### Computed elastic constant C13, maximum zone-centre phonon frequency without LO shift and volume per atom for a set of crystals of space group R-3m

Calculations with PET-OMat-S in UPET gave the elastic constant C13, maximum zone-centre phonon frequency without LO shift and volume per atom of 20 crystals of space group R-3m, which the table reports.

```
crystal	C13 (GPa)	max. phonon at Γ, no LO shift (cm⁻¹)	volume per atom (Å³)
CsLaCl4	14.00	234	34.72
Sn6SbAs3	25.81	118	32.69
Pb2TeSe	38.28	119	32.62
SrSnSe2	32.88	143	30.03
La2AlAg5	58.78	186	22.77
LaPd2Si	69.93	276	20.38
FeNiAs4	111.68	213	16.16
HfVSi2	80.95	388	15.73
Cu5Pt	106.15	247	15.24
Ru6SiGe	140.38	389	14.04
Co3Cu3Sn2	82.96	224	13.74
Zr4HfN5	170.77	511	12.04
CoCu4	89.61	257	11.59
AlCoNi2	94.07	351	11.59
TiCdN2	99.00	590	11.59
Ta4Nb3C7	212.50	644	11.32
MnFe3	98.19	323	11.19
TiNb6N7	262.25	518	10.84
VMoN2	271.11	576	9.48
HfSi5N8	105.29	920	9.35
```

In most cases, a larger volume per atom goes with a lower maximum zone-centre phonon frequency without LO shift. LaPd2Si and Co3Cu3Sn2 depart from this tendency. The volume per atom of LaPd2Si is larger (20.38 Å³ against 13.74 Å³), but its maximum zone-centre phonon frequency without LO shift is higher (276 cm⁻¹ against 224 cm⁻¹). A further exception concerns HfVSi2 and CoCu4: HfVSi2 has the larger volume per atom (15.73 Å³ against 11.59 Å³), yet its maximum zone-centre phonon frequency without LO shift is higher (388 cm⁻¹ against 257 cm⁻¹). A mean maximum zone-centre phonon frequency without LO shift of 623 cm⁻¹ is found for the 5 crystals that contain nitrogen, compared with 274 cm⁻¹ for the rest.